### Crystals that contain oxygen compared by density and mean nearest-neighbour distance

For 9 crystals that contain oxygen, the density and mean nearest-neighbour distance were calculated with GPAW at the PBE+D3 level and are given in the table.

| crystal | density (g/cm³) | mean nearest-neighbour distance (Å) |
|---|---|---|
| Au2SeO2 (I4/mmm) | 11.32 | 2.392 |
| CsAgO (Cmcm) | 4.62 | 2.374 |
| CeO2 (fluorite) | 7.09 | 2.357 |
| Ag2O (Pn-3m) | 6.98 | 2.076 |
| GeO2 (rutile) | 6.00 | 1.898 |
| Li3Al2GaO6 (C2/m) | 4.18 | 1.884 |
| Li2ZnSi2O6 (P2) | 2.72 | 1.726 |
| LiHO (R3m) | 1.72 | 1.309 |
| LiHO (Cmcm) | 1.74 | 1.300 |

The highest density in the table is that of Au2SeO2, 11.32 g/cm³, and the lowest is that of LiHO (R3m), 1.72 g/cm³. A higher density usually goes together with a larger mean nearest-neighbour distance in this table. Ag2O has a higher density than CsAgO (6.98 g/cm³ against 4.62 g/cm³), but its mean nearest-neighbour distance is smaller (2.076 Å against 2.374 Å). Averaged over the 4 crystals that contain lithium, the density is 2.59 g/cm³, compared with 7.20 g/cm³ for the remaining crystals.